## Minimum optical phonon frequency, volume per atom and maximum zone-centre phonon frequency without LO shift for a set of crystals that contain lithium

We calculated the minimum optical phonon frequency, volume per atom and maximum zone-centre phonon frequency without LO shift of 18 crystals that contain lithium. The method was PBEsol, and the program was GPAW.

```
crystal              min. optical phonon at Γ (cm⁻¹)  volume per atom (Å³)  max. phonon at Γ, no LO shift (cm⁻¹)
LiSbTe2 (P-42_1m)                                -26                28.832                                 305.8
Li3As (Fm-3m)                                    192                14.300                                 383.8
Li2TiAl (Heusler)                                238                14.603                                 473.1
CaLiZn2 (F-43m)                                  105                18.342                                 312.0
Cs2LiBiBr6 (P4/mmm)                              -34                35.896                                 198.2
NaLiS2 (P3m1)                                    -49                18.994                                 456.0
Li2GaAu (F-43m)                                  135                14.703                                 402.7
Li3As (P6_3/mmc)                                  81                15.986                                 465.5
LiInAgPd (F-43m)                                 122                16.151                                 350.6
LiInSe2 (P-4m2)                                   58                25.718                                 355.9
LiI (wurtzite)                                    29                32.199                                 309.1
LiSi2 (CdI2 type)                                200                17.988                                 483.1
LiBiCl6 (R-3)                                     67                24.325                                 268.7
Li4TiNb3 (Im-3m)                                  62                14.950                                 487.4
LiSc2Rh (Heusler)                                152                17.111                                 401.9
LiBSe2 (Cm)                                       52                19.188                                 812.8
Li2CuSn (F-43m)                                  142                15.122                                 393.8
LiGa2Au (Heusler)                                114                15.722                                 297.5
```

In most cases, a crystal with a higher minimum optical phonon frequency has a smaller volume per atom. This is a tendency, not a law. Compare LiSi2 and Li4TiNb3: minimum optical phonon frequency 200 cm⁻¹ and 62 cm⁻¹, volume per atom 17.988 Å³ and 14.950 Å³. Here the crystal with the higher minimum optical phonon frequency has the larger volume per atom, against the trend.

LiInSe2 and NaLiS2 also break the trend. The minimum optical phonon frequency of LiInSe2 is higher, at 58 cm⁻¹ against -49 cm⁻¹. But the volume per atom of LiInSe2 is larger, at 25.718 Å³ against 18.994 Å³. Cs2LiBiBr6 has the largest volume per atom in the table, 35.896 Å³. Li3As (Fm-3m) has the smallest, 14.300 Å³. Read negative entries as imaginary frequencies. Where one appears, the structure is not stable in this form.